### Calculated minimum optical phonon frequency, lattice parameter a and maximum zone-centre phonon frequency without LO shift of crystals of space group P4/nmm that contain lead

The following table summarises calculated minimum optical phonon frequency, lattice parameter a and maximum zone-centre phonon frequency without LO shift for 6 crystals of space group P4/nmm that contain lead, obtained with PET-MAD-S 1.6 in UPET.

```
crystal    min. optical phonon at Γ (cm⁻¹)   a (Å)  max. phonon at Γ, no LO shift (cm⁻¹)
ThCu2Pb2                             −44.3  4.5465                                 212.3
Pd2PbAs2                             −41.1  4.3746                                 196.0
Be2Ge2Pb                             −47.2  4.0529                                 486.1
LiBe2GePb                             21.9  3.9238                                 541.0
LiZrPb2                               36.7  4.3102                                 380.5
YPt2PbP                              −51.1  4.5549                                 287.8
```

- The lattice parameter a ranges from 3.9238 Å for LiBe2GePb to 4.5549 Å for YPt2PbP.
- The maximum zone-centre phonon frequency without LO shift and the lattice parameter a broadly move in opposite directions. Where the maximum zone-centre phonon frequency without LO shift is higher, the lattice parameter a is usually smaller.
- A counterexample is provided by YPt2PbP, whose maximum zone-centre phonon frequency without LO shift of 287.8 cm⁻¹ is higher than the 196.0 cm⁻¹ of Pd2PbAs2, while its lattice parameter a of 4.5549 Å is larger than that of Pd2PbAs2, which is 4.3746 Å.

An imaginary phonon frequency is shown in the table as a negative value. Any such value means that this form of the structure is not stable.